## Calculated distance to the site's neighbours and substitution energy of arsenic-doped crystals that contain germanium

Each row of the table is one of 8 arsenic-doped crystals that contain germanium, with its distance to the site's neighbours and substitution energy as obtained from r2SCAN calculations in the unnamed plane-wave code.

```
crystal	crystal structure	defect	mean distance to neighbours (Å)	substitution energy (eV)
NiPdGe	P4/nmm	As-doped, cell of 24 atoms	2.512	0.40
Si3GeC2	Cmc2_1	As-doped, cell of 24 atoms	2.337	0.25
SiGe2Sn	P-4m2	As-doped, cell of 32 atoms	2.579	0.42
Cu2GeTeS2	Imm2	As-doped, cell of 30 atoms	2.359	1.22
Si5Ge3	P-43m	As-doped, cell of 64 atoms	2.433	0.53
Ge3Sn	Pmn2_1	As-doped, cell of 32 atoms	2.540	0.28
SiGe3	P2/m	As-doped, cell of 32 atoms	2.473	0.54
YPt2Ge2	Cmme	As-doped, cell of 30 atoms	2.519	0.27
```

There is no clear connection here between the distance to the site's neighbours and the substitution energy.